# Crystals that contain oxygen and their band gap and electronic permittivity

Listed below are 9 crystals that contain oxygen together with their band gap and electronic permittivity. These values were obtained from calculations with HLE16 performed in VASP 6.6.1. Structural relaxation had been carried out separately, with r2SCAN, prior to these calculations. Values of the mean atomic mass were taken from the chemical formula and did not come from the calculations.

```
crystal,structure,band gap (eV),mean atomic mass (u),electronic relative permittivity
LaTaO4,Cmc2_1,1.9,63.98,5.62
LuTaO4,Cmc2_1,3.5,69.99,4.39
Ca2ZnWO6,I4/m,3.2,42.54,4.26
Ba2ZnWO6,Fm-3m,3.0,61.99,4.26
HfSnO4,Pnc2,3.5,60.20,4.14
ScIn3O6,R3,3.2,48.54,4.03
In2O3,R-3c,2.2,55.53,3.94
AlIn3O6,R3,2.7,46.74,3.73
Sc2SiSnO7,Cm,4.4,31.70,3.40
```

The electronic permittivity and the mean atomic mass tended to rise together: where the electronic permittivity was higher, the mean atomic mass was usually higher as well. This did not hold for Ca2ZnWO6 and In2O3. The electronic permittivity of Ca2ZnWO6, 4.26, exceeded that of In2O3, 3.94, but the mean atomic mass of Ca2ZnWO6 was lower, at 42.54 u against 55.53 u. The electronic permittivity ranged from 3.40 for Sc2SiSnO7 to 5.62 for LaTaO4.